Computed mean nearest-neighbour distance and surface energy of films that contain germanium

For 11 films that contain germanium we calculated the mean nearest-neighbour distance and surface energy with SevenNet-0 in SevenNet, and the table collects the results.

| crystal | crystal structure | film | mean nearest-neighbour distance (Å) | surface energy (J/m²) |
|---|---|---|---|---|
| HfMnGe(10-10) | P-62m | 17.0 Å | 2.565 | 1.919 |
| Ge3N4(0001) | P6_3/m | 7.7 Å | 1.811 | 1.823 |
| FeCo2Ge(110) | Heusler | 8.0 Å | 2.427 | 1.691 |
| TiSiGe(100) | Fdd2 | 3.7 Å | 2.541 | 1.312 |
| RuGe(001) | P2_13 | 9.8 Å | 2.480 | 1.179 |
| W3Si4Ge2(100) | Fmm2 | 6.9 Å | 2.561 | 1.119 |
| CoNiSi3Ge(11-20) | R3m | 3.8 Å | 2.303 | 1.003 |
| CoGe(001) | P2_13 | 9.3 Å | 2.363 | 0.953 |
| MgGeP2(110) | I-42d | 8.2 Å | 2.366 | 0.650 |
| Ag2GeTeS2(100) | Imm2 | 8.3 Å | 2.376 | 0.196 |
| CsGeBr3(11-20) | R3m | 16.0 Å | 2.791 | 0.029 |

If you scan the surface energy column, the top value belongs to HfMnGe(10-10) with 1.919 J/m² and the bottom value to CsGeBr3(11-20) with 0.029 J/m². If you look for a relation between the mean nearest-neighbour distance and the surface energy here, you won't find a clear one. CoGe(001) (2.363 Å) and Ag2GeTeS2(100) (2.376 Å) are close in mean nearest-neighbour distance. In surface energy they are clearly apart, at 0.953 J/m² and 0.196 J/m².